In this round I calculated electron affinity, ionisation energy and net spin moment per atom for 9 films that contain oxygen using VASP with HSE06, and I list the values here. Before these calculations, the structures had been relaxed with PBEsol.

| crystal | crystal structure | film | electron affinity (eV) | ionisation energy (eV) | net moment per atom (μB) |
|---|---|---|---|---|---|
| Gd2O3(11-20) | – | 7 Å, Gd at the surface | 1.3 | 4.998 | 2.80 |
| LaGdO3(11-20) | – | 7 Å, La at the surface | 1.0 | 4.511 | 1.40 |
| GdScO3(11-20) | – | 7 Å, Sc at the surface | 1.8 | 5.967 | 1.40 |
| GdGaO3(11-20) | – | 7 Å, Ga at the surface | 4.3 | 7.484 | 1.40 |
| Nd2O3(0001) | P-3m1 | 6.0 Å | 1.9 | 5.921 | 1.20 |
| MnWO4(001) | P2/c | 5.0 Å | 3.3 | 7.318 | 0.83 |
| Ta2FeO6(100) | P4_2/mnm | 4.8 Å | 4.5 | 6.635 | 0.44 |
| NiWO4(110) | P2/c | 7.1 Å | 5.3 | 8.722 | 0.33 |
| MoSnO4(110) | I4_1md | 4.7 Å | 3.5 | 7.303 | 0.00 |

Of the crystals in the table, Gd2O3(11-20) has the largest net spin moment per atom (2.80 μB) and MoSnO4(110) the smallest net spin moment per atom (0.00 μB). On the whole, a smaller electron affinity is mostly found in the crystals whose net spin moment per atom is larger. I note an exception in GdGaO3(11-20) compared with Nd2O3(0001): its net spin moment per atom is larger (1.40 μB versus 1.20 μB), while its electron affinity is larger (4.3 eV versus 1.9 eV). The same kind of exception appears for Ta2FeO6(100) and MoSnO4(110). With 0.44 μB, the net spin moment per atom of Ta2FeO6(100) is larger than the 0.00 μB of MoSnO4(110), yet the electron affinity of Ta2FeO6(100), 4.5 eV, is larger than that of MoSnO4(110), 3.5 eV.